None of the values below were measured. The band gaps of these 10 crystals that contain strontium were calculated with WC in FLEUR MaX-R8.1. These values rest on structures that had already been relaxed with a different method, PBE. No calculation was needed for the mean atomic mass, which the formula determines.

```
crystal                    band gap (eV)  mean atomic mass (u)
Sr3Zr2O7 (I4/mmm)                    3.1                  46.4
SrZnSi3 (I4mm)                       0.0                  47.5
SrGaSnH (P3m1)                       0.3                  69.3
Sr3Hf2O7 (I4/mmm)                    3.6                  61.0
SrMgZnN2 (P2/m)                      1.0                  41.1
Sr2CdHg (Heusler)                    0.0                 122.1
SrHfTiPbO6 (I-4)                     2.5                  61.7
Sr2SnPbO6 (C2/m)                     0.8                  59.7
Sr2TiO4 (I4/mmm)                     1.9                  41.0
SrRuO3 (cubic perovskite)            0.0                  47.3
```

No clear pattern links band gap and mean atomic mass among these crystals. For band gap, the 6 crystals that contain oxygen average 2.0 eV, against 0.3 eV for the others.

Measured band gaps are usually larger than those calculated with WC.